The following data cover 10 silicon-doped crystals that contain nitrogen. For each, the table gives the change in volume per atom and substitution energy, calculated with PET-MAD-S 1.6 in UPET.

| crystal | crystal structure | defect | change in volume (%) | substitution energy (eV) |
|---|---|---|---|---|
| AlGaIn2N4 | I-4 | Si-doped, cell of 32 atoms | −3.28 | −2.1 |
| GaN | zinc blende | Si-doped, cell of 32 atoms | −1.41 | −1.5 |
| YSc2InN4 | I-4m2 | Si-doped, cell of 32 atoms | −0.84 | −0.4 |
| YAl4GaN6 | Cm | Si-doped, cell of 24 atoms | −0.83 | 1.2 |
| Y2ScInN4 | I-4m2 | Si-doped, cell of 32 atoms | −0.46 | −0.3 |
| B2PN | P3m1 | Si-doped, cell of 36 atoms | −0.16 | 2.3 |
| AlBN2 | P3m1 | Si-doped, −1% biaxial strain in the (0001) plane, cell of 36 atoms | 0.80 | −1.0 |
| Sc3AlN4 | I4/mmm | Si-doped, cell of 32 atoms | 1.13 | 1.7 |
| Hf2Ti4C3N3 | Cm | Si-doped, cell of 24 atoms | 4.39 | 3.4 |
| Hf3CN2 | P-3m1 | Si-doped, cell of 24 atoms | 4.69 | 3.9 |

- Among these crystals the change in volume per atom is largest for Si-doped Hf3CN2 and smallest for Si-doped AlGaIn2N4, with values of 4.69 % and −3.28 %.
- As a rule, crystals with a higher substitution energy also have a larger change in volume per atom, though the tendency is not strict.
- Compare Si-doped YAl4GaN6 with Si-doped AlBN2: the substitution energy of Si-doped YAl4GaN6 is higher (1.2 eV against −1.0 eV), while its change in volume per atom is smaller (−0.83 % against 0.80 %). This runs against the tendency.
- For the 3 crystals that contain gallium, the mean change in volume per atom comes to −1.84 %. The remaining crystals give a mean of 1.36 %.

The defects are neutral, and their energies are for atoms exchanged with the pure elements.